## The density of states near the Fermi level and formation energy of crystals of space group R3m

Using PBE as implemented in CP2K 2026.2, the density of states near the Fermi level and formation energy were computed for 7 crystals of space group R3m. The table summarizes these values.

```
crystal	DOS within 0.2 eV of the Fermi level (states/eV per atom)	formation energy (eV/atom)
HfTaCN	0.291	-1.2597
HfTaSiC	0.599	-0.6028
ZrTaC2	0.381	-0.2655
AlInSbP	0.081	-0.2536
Si2GeSn	0.043	0.1422
HfGe2Sn	0.140	0.2665
GePbCO	0.078	0.3187
```

Crystals with a higher density of states near the Fermi level tend to have a lower formation energy, although the relation is not strict. The comparison of HfTaSiC with HfTaCN runs against this pattern. Although HfTaSiC has a higher density of states near the Fermi level (0.599 states/eV per atom versus 0.291 states/eV per atom), its formation energy of -0.6028 eV/atom is higher than that of HfTaCN (-1.2597 eV/atom). The formation energy ranges from -1.2597 eV/atom for HfTaCN to 0.3187 eV/atom for GePbCO.